Listed below are 13 crystals that contain zirconium with their shear modulus, Poisson's ratio and bulk modulus, as calculated with EAM in LAMMPS.

```
crystal              shear modulus (GPa)  Poisson's ratio  bulk modulus (GPa)
ZrAu7Pt (Imm2)                        20             0.43                 146
Zr2TiAl (P4/mmm)                      22             0.38                  87
ZrAg5 (P4/mmm)                        26             0.38                  99
Zr3Al3NiCu2 (P-62m)                   31             0.38                 119
ZrCu2Pd (P4/mmm)                      34             0.39                 141
ZrAlAg (Imma)                         35             0.37                 120
ZrCu (CsCl type)                      41             0.34                 110
ZrW (Cmmm)                            54             0.36                 171
ZrTa (CsCl type)                      54             0.34                 149
ZrNi3 (Cu3Au type)                    56             0.32                 134
Zr2Co3Ni (R-3m)                       64             0.32                 160
ZrMo2 (cubic Laves)                   90             0.33                 227
ZrTiW12 (Cmmm)                       126             0.29                 264
```

Crystals with a higher shear modulus tended to have a lower Poisson's ratio. Compared with Zr2TiAl, ZrCu2Pd had a higher shear modulus, 34 GPa against 22 GPa, but a higher Poisson's ratio, 0.39 against 0.38, contrary to the tendency. The Poisson's ratio ranged from 0.29 for ZrTiW12 to 0.43 for ZrAu7Pt.